Crystals that contain germanium and their calculated phonon-limited resistivity at 300 K, basal-plane product of resistivity and mean free path and electron–phonon coupling constant

For 11 crystals that contain germanium we calculated the phonon-limited resistivity at 300 K, basal-plane product of resistivity and mean free path and electron–phonon coupling constant with r2SCAN, using the unnamed code, and the results are collected in the table below.

```
crystal     structure  resistivity from phonons at 300 K (μΩ cm)  basal-plane product of resistivity and mean free path (×10⁻¹⁶ Ω m²)  electron–phonon coupling λ
NiPtGe         P4/nmm                                         11                                                               26.344                       0.117
Ni2Pd2SiGe       P4mm                                         11                                                               24.622                       0.123
MoGe          WC type                                         15                                                               24.312                       0.177
Pt2SiGe          P4mm                                         11                                                               22.921                       0.197
LaRu2Ge2       I4/mmm                                         19                                                               26.307                       0.253
TaNiGe         P6_3mc                                         36                                                               82.531                       0.273
CaAg2Ge2       I4/mmm                                         12                                                               18.761                       0.301
BaCuGe3          I4mm                                         15                                                               16.210                       0.302
V2GeC             R3m                                         27                                                               11.482                       0.414
SrRhGe3          I4mm                                         28                                                               21.944                       0.449
TaRuGe          P-6m2                                         29                                                               14.016                       0.774
```

The electron–phonon coupling constant and the basal-plane product of resistivity and mean free path broadly move in opposite directions: a larger electron–phonon coupling constant usually comes with a smaller basal-plane product of resistivity and mean free path. A counterexample is TaNiGe, whose electron–phonon coupling constant (0.273) is larger than that of Ni2Pd2SiGe (0.123) but whose basal-plane product of resistivity and mean free path (82.531 ×10⁻¹⁶ Ω m²) is larger than the value for Ni2Pd2SiGe (24.622 ×10⁻¹⁶ Ω m²). The basal-plane product of resistivity and mean free path is largest for TaNiGe (82.531 ×10⁻¹⁶ Ω m²) and smallest for V2GeC (11.482 ×10⁻¹⁶ Ω m²).